We calculated the band gaps of 12 crystals that contain lead with LDA, using Elk 10.4.9, and list them in the table. All structures had been relaxed with rev-vdW-DF2 before the properties were calculated with a different method. The mean atomic mass listed here follows from the formula and is not an outcome of the calculations.

```
crystal      structure  band gap (eV)  mean atomic mass (u)
PbTe              Cmcm           0.56                167.40
PbI2         CdI2 type           2.02                153.67
Pb4TeSe3          P4mm           0.27                149.16
Pb4TeSeS2         Pmm2           0.17                137.44
Ag2PbSbI          P3m1           0.32                134.32
PbP              P-3m1           0.00                119.09
Ag2PbPI           P3m1           0.52                116.16
PbO               Pbcm           1.93                111.60
ZnPbSe2           P3m1           0.49                107.63
MgPbSe2           P3m1           0.77                 97.36
ZrPbAsN           P3m1           0.00                 96.84
CaSn2PbI4F4       P4mm           1.64                 89.02
```

Sorting the crystals by band gap leaves their mean atomic mass without any recognisable pattern.

As is usual for LDA, the calculated band gaps are likely to be somewhat smaller than the measured values. The calculations treat all candidates alike, but they do not show whether each can be made, and some of these crystals are purely hypothetical.